Computed distance to the site's neighbours and change in volume per atom for point defects in crystals that contain aluminium

Listed below are the distance to the site's neighbours and change in volume per atom of 11 point defects in crystals that contain aluminium, as calculated with SevenNet-l3i5 in SevenNet 0.13.0.

\begin{tabular}{lrrrr}
\hline
crystal & crystal structure & defect & mean distance to neighbours (Å) & change in volume (\%) \\
\hline
InAlN2 & P3m1 & Se-doped, cell of 36 atoms & 2.5619 & 3.4 \\
Al2GaSb2As & P3m1 & Te-doped, cell of 24 atoms & 2.7536 & 0.6 \\
Al4Ni3Cu & P4/mmm & Li-doped, cell of 32 atoms & 2.6186 & 1.2 \\
AlIn2Sb3 & P3m1 & 12.5\% Ge & 2.7277 & -1.4 \\
AlNi & P4/mmm & 6.25\% Fe, −1\% biaxial strain in the (001) plane & 2.4706 & -0.1 \\
Al2O3 & R-3c & Sn-doped, cell of 40 atoms & 2.1233 & 3.9 \\
YAlO3 & R-3c & 25\% Ba & 2.5740 & 4.6 \\
Al3GaO6 & Cm & N-doped, cell of 30 atoms & 1.9363 & 0.6 \\
AlCu & WC type & Ge-doped, cell of 36 atoms & 2.6929 & 0.4 \\
AlFe3 & Fm-3m & Ni-doped, cell of 32 atoms & 2.4936 & 0.1 \\
AlGaSbAs & P3m1 & 11.1\% Si & 2.4837 & 0.2 \\
\hline
\end{tabular}

Of all entries, Te-doped Al2GaSb2As has the largest distance to the site's neighbours (2.7536 Å) and N-doped Al3GaO6 the smallest (1.9363 Å). Sorting the entries by change in volume per atom does not put them in any recognisable order of distance to the site's neighbours. Of the entries, 3 contain oxygen. Their mean distance to the site's neighbours is 2.2112 Å, while the remaining crystals average 2.6003 Å.